Here we give the density of states near the Fermi level and work function of 12 films with (110) faces. The values come from r2SCAN+SOC calculations in the unnamed code. We did not relax the structures again. They had been relaxed with r2SCAN before.

| crystal | crystal structure | film | DOS within 0.2 eV of the Fermi level (states/eV per atom) | work function (eV) |
|---|---|---|---|---|
| Th(110) | fcc | 10.5 Å | 1.7 | 3.036 |
| Nb8Au(110) | I4/mmm | 6.8 Å | 1.2 | 4.519 |
| V8Au(110) | I4/mmm | 18.8 Å | 1.1 | 4.667 |
| Th3LaZn2(110) | Fmm2 | 7.3 Å | 1.1 | 3.120 |
| TiNb2Mo3(110) | P4/mmm | 9.0 Å | 1.0 | 4.524 |
| Ag4TeSe5(110) | I4/m | 6.2 Å | 0.6 | 5.331 |
| ZrAg5(110) | P4/mmm | 8.3 Å | 0.6 | 3.953 |
| ZrTiN2(110) | P4/mmm | 4.4 Å | 0.5 | 2.468 |
| ThSi2(110) | I4_1/amd | 4.3 Å | 0.5 | 3.643 |
| WP2(110) | C2/m | 8.7 Å | 0.4 | 4.977 |
| Li2GaAu(110) | F-43m | 10.9 Å | 0.3 | 3.869 |
| Y4HfN5(110) | I4/m | 16.0 Å | 0.2 | 1.893 |

We see no clear link between the work function and the density of states near the Fermi level in these data. Split the table in two. The 3 crystals that contain thorium have a mean density of states near the Fermi level of 1.1 states/eV per atom. The remaining ones average 0.7 states/eV per atom. The density of states near the Fermi level is highest for Th(110) (1.7 states/eV per atom) and lowest for Y4HfN5(110) (0.2 states/eV per atom).